Data set on indium vacancies, with maximum gap near the Fermi level and maximum shift of a host atom

The values below were calculated, not measured. They cover maximum gap near the Fermi level and maximum shift of a host atom for 18 indium vacancies and were obtained with r2SCAN in VASP.

| crystal | crystal structure | defect | max. gap near the Fermi level (eV) | max. shift of a host atom (Å) |
|---|---|---|---|---|
| MgIn2S4 | spinel | In vacancy, cell of 27 atoms | 2.0 | 0.91 |
| AlInS3 | P6_3/mmc | In vacancy, cell of 29 atoms | 1.6 | 0.63 |
| AlInAs2 | R3m | In vacancy, cell of 27 atoms | 0.8 | 0.42 |
| GaInP2 | P3m1 | In vacancy, cell of 35 atoms | 0.9 | 0.33 |
| AlGaIn2As4 | R3m | In vacancy (site 2 of 2), cell of 31 atoms | 0.3 | 0.32 |
| AlInO3 | Cm | In vacancy (4-fold site), cell of 29 atoms | 1.5 | 0.31 |
| Al2InSb3 | Cm | In vacancy (site 2 of 2), cell of 23 atoms | 0.9 | 0.31 |
| Mg3In2SiO8 | Cm | In vacancy (site 1 of 2), cell of 27 atoms | 2.3 | 0.28 |
| Al3In2As4P | Imm2 | In vacancy (next to 4 As), cell of 29 atoms | 1.4 | 0.26 |
| In3AsP2 | P3m1 | In vacancy (next to 3 As and 1 P), cell of 23 atoms | 0.6 | 0.26 |
| MgIn2O4 | spinel | In vacancy, cell of 27 atoms | 1.8 | 0.25 |
| ScInO3 | R-3 | In vacancy, cell of 39 atoms | 3.0 | 0.25 |
| GaInN2 | P3m1 | In vacancy, cell of 35 atoms | 0.4 | 0.20 |
| InAlN2 | P3m1 | In vacancy (site 1 of 3), cell of 35 atoms | 0.3 | 0.16 |
| AlIn2N3 | Cm | In vacancy (site 3 of 4), cell of 35 atoms | 0.3 | 0.16 |
| YSc2InN4 | R-3m | In vacancy, cell of 31 atoms | 1.3 | 0.12 |
| Sc2Al2InN5 | R-3m | In vacancy, cell of 39 atoms | 2.0 | 0.10 |
| Hf2InPt2Sb | I-42d | In vacancy, cell of 23 atoms | 0.6 | 0.09 |

The largest maximum shift of a host atom was found for the In vacancy in MgIn2S4, at 0.91 Å. The smallest maximum shift of a host atom was that of the In vacancy in Hf2InPt2Sb, at 0.09 Å. Across these crystals, the maximum shift of a host atom showed no clear dependence on the maximum gap near the Fermi level. Averaged over the 3 crystals that contain magnesium, the maximum shift of a host atom was 0.48 Å. For the rest it was 0.26 Å.